For 20 crystals of four elements, the volume per atom and density were calculated with PBE using the unnamed plane-wave code, and the results are collected in the table below. The column for mean atomic mass follows from each formula alone and is independent of the calculations. With PBE, calculated volumes are generally slightly too large, and densities correspondingly slightly too low.

| crystal | mean atomic mass (u) | volume per atom (Å³) | density (g/cm³) |
|---|---|---|---|
| ZnBe2SO3 (Cm) | 23.4 | 14.0 | 2.77 |
| Al4BSbP2 (P-42m) | 37.8 | 20.9 | 3.00 |
| ZrAl3B3N (P6/mmm) | 27.3 | 12.3 | 3.70 |
| Be4Cd4Te5O3 (P1) | 73.2 | 28.1 | 4.33 |
| Rb2NbTlF6 (Fm-3m) | 58.2 | 22.0 | 4.40 |
| Na3MgBiO4 (Amm2) | 40.7 | 14.3 | 4.72 |
| ZnCd2SeS2 (I-4m2) | 72.2 | 25.1 | 4.79 |
| MnPdBrF2 (P4/mmm) | 55.9 | 19.2 | 4.83 |
| SiGeTe2S2 (I4/mmm) | 70.0 | 23.2 | 5.01 |
| AgSn2SeI3 (Amm2) | 115.0 | 36.6 | 5.22 |
| ScInTeSe (P6_3mc) | 91.6 | 28.4 | 5.35 |
| Hg3PdBr3Cl2 (P4/mmm) | 113.2 | 34.0 | 5.54 |
| GaInBN3 (P1) | 39.6 | 11.3 | 5.82 |
| GaBi2Sb3S (R3m) | 126.4 | 31.4 | 6.69 |
| Bi2BrClO4 (P4/mmm) | 74.7 | 17.9 | 6.92 |
| GaInCd2O4 (P4/mmm) | 59.2 | 14.0 | 7.02 |
| EuAgSeF (P4/nmm) | 89.4 | 20.5 | 7.25 |
| LaRu2OsSi2 (P4/mmm) | 97.9 | 20.4 | 7.98 |
| Li3YPdIr3 (P4mm) | 99.1 | 17.0 | 9.66 |
| Li3YPdIr3 (R-3m) | 99.1 | 15.2 | 10.84 |

Crystals with a higher density tend, on the whole, to have a higher mean atomic mass as well. GaInBN3 and Be4Cd4Te5O3 illustrate an exception: the density of GaInBN3 (5.82 g/cm³) is higher than that of Be4Cd4Te5O3 (4.33 g/cm³), but the mean atomic mass of GaInBN3 (39.6 u) is lower than that of Be4Cd4Te5O3 (73.2 u). Be4Cd4Te5O3 has heavier atoms than GaInBN3, yet each occupies 28.1 Å³ on average against 11.3 Å³. This larger volume per atom accounts for its lower density. Another exception is found in GaInCd2O4 and AgSn2SeI3. Although GaInCd2O4 has the higher density, at 7.02 g/cm³ compared with 5.22 g/cm³, its mean atomic mass is lower, being 59.2 u against 115.0 u for AgSn2SeI3. Volume per atom decides the comparison here. At 36.6 Å³ for AgSn2SeI3 and 14.0 Å³ for GaInCd2O4, it more than offsets the heavier atoms of AgSn2SeI3, which is why AgSn2SeI3 is less dense. Averaged over the 4 crystals that contain palladium, the density is 7.72 g/cm³. For the remaining crystals the average is 5.31 g/cm³. At 10.84 g/cm³, the density of Li3YPdIr3 (R-3m) exceeds that of every other entry, and at 2.77 g/cm³, the density of ZnBe2SO3 is below all the rest.